# Calculated maximum shift of a host atom and outward shift of the neighbours of point defects in crystals that contain oxygen

The table below lists the maximum shift of a host atom and outward shift of the neighbours of 10 point defects in crystals that contain oxygen, all calculated with SevenNet-l3i5+D3(BJ) in SevenNet.

```
crystal,crystal structure,defect,max. shift of a host atom (Å),mean outward shift of neighbours (Å)
MgZnO2,P3m1,"Mg-on-Zn antisite (site 2 of 4), cell of 48 atoms",0.023,-0.02
SrTiO3,cubic perovskite,"Sr vacancy, cell of 39 atoms",0.079,0.08
Zr2SiGeO8,I-4,"Ge-on-Zr antisite (site 2 of 2), cell of 24 atoms",0.098,-0.04
Ta3NbO10,P1,"O vacancy (site 8 of 10), cell of 27 atoms",0.223,0.10
ZnO,wurtzite,"O vacancy, cell of 35 atoms",0.249,-0.22
AlGaO3,Cm,"Ga vacancy (6-fold site), cell of 29 atoms",0.326,0.15
Hf2VAlO8,I-4,"Hf vacancy (site 1 of 2), cell of 23 atoms",0.515,0.18
HfSnO4,Cmmm,"O vacancy (next to 2 Hf and 1 Sn), cell of 23 atoms",0.687,-0.11
V2O5,Pmmn,"V vacancy, cell of 27 atoms",0.868,-0.05
ZrO2,CdI2 type,"Zr vacancy, cell of 26 atoms",0.989,0.41
```

In this table there is no clear relationship between the outward shift of the neighbours and the maximum shift of a host atom. The maximum shift of a host atom is largest for the Zr vacancy in ZrO2, at 0.989 Å, and smallest for the Mg-on-Zn antisite in MgZnO2, at 0.023 Å.